### Electron affinity and band gap of films that contain oxygen

Here you will find calculated values of the electron affinity and band gap for 9 films that contain oxygen. The calculations were done with PBEsol+D3(BJ) in VASP. All crystal structures in this set come from an earlier relaxation with PBEsol.

| crystal | crystal structure | film | electron affinity (eV) | band gap (eV) |
|---|---|---|---|---|
| InCu3O2(0001) | R-3m | 13.0 Å | 4.04 | 0.279 |
| Ba2SnPbO6(100) | – | 9 Å, O at the surface | 5.46 | 0.480 |
| Cu2O(111) | Pn-3m | 4.9 Å | 4.47 | 0.776 |
| Mg3Zn2O5(001) | Immm | 7.5 Å | 3.19 | 0.907 |
| Bi2TeO2(101) | – | 8 Å, Bi at the surface | 3.19 | 0.955 |
| LaBiTeO2(101) | – | 8 Å, La at the surface | 1.20 | 1.204 |
| SnO2(0001) | P3_121 | 12.5 Å | 5.79 | 1.511 |
| Ga2O3(100) | C2/m | 17.9 Å | 4.89 | 2.182 |
| SiO2(110) | C222_1 | 4.4 Å | 2.95 | 5.455 |

The largest band gap in the table belongs to SiO2(110), at 5.455 eV. The smallest belongs to InCu3O2(0001), at 0.279 eV. Knowing the electron affinity of a crystal in this set does not tell you much about its band gap.